Calculated formation energy, volume per atom, maximum zone-centre phonon frequency without LO shift and minimum optical phonon frequency of crystals of space group P3m1 that contain oxygen

Using MACE-MPA-0 as implemented in MACE, we computed the formation energy, volume per atom, maximum zone-centre phonon frequency without LO shift and minimum optical phonon frequency of 9 crystals of space group P3m1 that contain oxygen. The table below summarizes these values.

```
crystal      formation energy (eV/atom)  volume per atom (Å³)  max. phonon at Γ, no LO shift (cm⁻¹)  min. optical phonon at Γ (cm⁻¹)
ZrHfSiO6                        -2.9612                10.098                                793.77                             -280
LaY2AlO6                        -3.2241                13.323                                644.42                             -205
CaLiLaHf3O9                     -3.3992                14.076                                825.10                             -180
AlAuO2                          -1.5328                13.620                                796.96                              -35
YAuTeO                          -1.4032                23.511                                336.18                               10
Zn2GeO3                         -1.3054                13.940                                534.34                               35
Zn3CdO4                         -1.4343                13.461                                543.00                               47
LaLuY2O6                        -3.6314                14.222                                554.76                               62
ScInO3                          -2.5875                12.206                                542.14                              130
```

The highest formation energy in the table belongs to Zn2GeO3 (-1.3054 eV/atom), and the lowest belongs to LaLuY2O6 (-3.6314 eV/atom). There is a broad tendency for the maximum zone-centre phonon frequency without LO shift to be lower in crystals whose formation energy is higher. The trend does not hold for AlAuO2 and LaLuY2O6. Although the formation energy of AlAuO2, -1.5328 eV/atom, is higher than that of LaLuY2O6, -3.6314 eV/atom, its maximum zone-centre phonon frequency without LO shift is higher, at 796.96 cm⁻¹ against 554.76 cm⁻¹. Of the entries, 3 crystals contain lanthanum, and their mean formation energy is -3.4182 eV/atom, whereas the remaining crystals average -1.8707 eV/atom.

Imaginary phonon frequencies appear in the table as negative values. Where they occur, the structure cannot be regarded as stable in this form.